Densities of states near the Fermi level of crystals that contain tantalum

For 11 crystals that contain tantalum, the densities of states near the Fermi level were calculated with LDA in GPAW and are given in the table. Prior to these calculations, the structures had been relaxed with PBEsol. The mean atomic mass column follows directly from the formula, not from the calculations.

<table>
<tr><th>crystal</th><th>mean atomic mass (u)</th><th>DOS within 0.2 eV of the Fermi level (states/eV per atom)</th></tr>
<tr><td>Ta3Si2Ge4 (C2)</td><td>98.84</td><td>0.4</td></tr>
<tr><td>TaNbCN (R3m)</td><td>74.97</td><td>0.3</td></tr>
<tr><td>TaNbRu2 (P4/mmm)</td><td>119.00</td><td>0.9</td></tr>
<tr><td>Ta2Co5Ir (Amm2)</td><td>106.10</td><td>0.9</td></tr>
<tr><td>Ta2NbC3 (I4/mmm)</td><td>81.81</td><td>0.3</td></tr>
<tr><td>TaNbMo2 (Heusler)</td><td>116.44</td><td>0.6</td></tr>
<tr><td>Zr2TaC2N (P3m1)</td><td>66.90</td><td>0.3</td></tr>
<tr><td>TaRu2 (cubic Laves)</td><td>127.70</td><td>1.2</td></tr>
<tr><td>TaNb2 (cubic Laves)</td><td>122.25</td><td>0.8</td></tr>
<tr><td>TaCrN2 (I4mm)</td><td>65.24</td><td>0.7</td></tr>
<tr><td>Ba2TiTaO6 (P4/mmm)</td><td>59.95</td><td>0.2</td></tr>
</table>

The highest density of states near the Fermi level in the table is found for TaRu2 (1.2 states/eV per atom), the lowest for Ba2TiTaO6 (0.2 states/eV per atom). A tendency is seen for the density of states near the Fermi level to be higher in crystals whose mean atomic mass is higher. This does not hold for Ta2NbC3 and TaCrN2. The mean atomic mass of Ta2NbC3 is higher, 81.81 u against 65.24 u, while its density of states near the Fermi level is lower, 0.3 states/eV per atom against 0.7 states/eV per atom. The 3 crystals that contain carbon have a mean density of states near the Fermi level of 0.3 states/eV per atom, the others one of 0.7 states/eV per atom. No statement on whether these crystals can be made is implied by the calculations. Some of them have not been made and exist only on paper.